**Computed density of states near the Fermi level and net spin moment per atom of crystals of space group R-3m**

The density of states near the Fermi level and net spin moment per atom shown here for 9 crystals of space group R-3m come from PBEsol calculations run in FLEUR. Before these calculations, all structures were relaxed with r2SCAN.

| crystal | DOS within 0.2 eV of the Fermi level (states/eV per atom) | net moment per atom (μB) |
|---|---|---|
| TiAl3Co3W | 0.7 | 0.149 |
| Ru3Pb2Se2 | 1.0 | 0.172 |
| AlFe6Si | 0.8 | 1.383 |
| LiNiO2 | 0.6 | 0.250 |
| TiAl3Co3Mo | 0.8 | 0.169 |
| NiAgO2 | 0.6 | 0.201 |
| Al2FeCo4W | 0.8 | 0.925 |
| CrAl2FeCo4 | 0.6 | 1.000 |
| NiAuO2 | 0.5 | 0.224 |

There is no clear link between density of states near the Fermi level and net spin moment per atom among these crystals. The largest net spin moment per atom in the table belongs to AlFe6Si (1.383 μB), the smallest to TiAl3Co3W (0.149 μB).